## Formation energy, volume per atom and maximum atomic spin moment of crystals that contain cadmium: calculated values

Calculations with PBE+U in VASP gave the formation energy, volume per atom and maximum atomic spin moment shown below for 12 crystals that contain cadmium. No calculation is needed for the mean atomic mass, which follows from the formula.

\begin{tabular}{lrrrr}
\hline
crystal & mean atomic mass (u) & formation energy (eV/atom) & volume per atom (Å³) & max. spin moment of an atom (μB) \\
\hline
Gd5Cd2Sb6 (Pbam) & 134.0 & -0.795 & 29.20 & 6.97 \\
GdCd4Pd2 (P4\_2/mnm) & 117.1 & -0.399 & 21.78 & 6.93 \\
EuIn2Cd2Cu4 (P6\_3/mmc) & 95.6 & -0.018 & 20.89 & 6.73 \\
Rb2CdCoF6 (Cmmm) & 45.6 & -2.672 & 16.54 & 2.81 \\
KCdCoF6 (Imma) & 36.0 & -2.521 & 15.41 & 3.24 \\
Na2CdFeF7 (Imma) & 31.6 & -2.732 & 14.85 & 4.43 \\
BaCdFe4O8 (Imm2) & 42.9 & -1.855 & 14.54 & 4.12 \\
Nb2MnCd2O8 (C2/c) & 45.7 & -2.397 & 13.14 & 4.62 \\
Ta2Mn2Cd2O9 (P-3c1) & 56.0 & -2.486 & 12.84 & 4.63 \\
Cd3Co3B4O12 (R3) & 34.1 & -2.043 & 12.26 & 2.72 \\
CrCdGeO5 (C2/c) & 39.6 & -1.910 & 12.25 & 2.23 \\
CaCr4CdO8 (Pmmn) & 34.9 & -2.389 & 12.19 & 2.92 \\
\hline
\end{tabular}

The maximum atomic spin moment ranges from 2.23 μB for CrCdGeO5 to 6.97 μB for Gd5Cd2Sb6. The maximum atomic spin moment and the mean atomic mass tend to rise together. Where the maximum atomic spin moment is larger, the mean atomic mass is mostly higher.

Compare Na2CdFeF7 and Rb2CdCoF6. The maximum atomic spin moment is 4.43 μB for Na2CdFeF7 and 2.81 μB for Rb2CdCoF6, and the mean atomic mass is 31.6 u for Na2CdFeF7 and 45.6 u for Rb2CdCoF6. The crystal with the larger maximum atomic spin moment thus has the lower mean atomic mass, against the tendency. Averaged over the 3 crystals that contain cobalt, the maximum atomic spin moment is 2.92 μB. Over the remaining crystals it is 4.84 μB.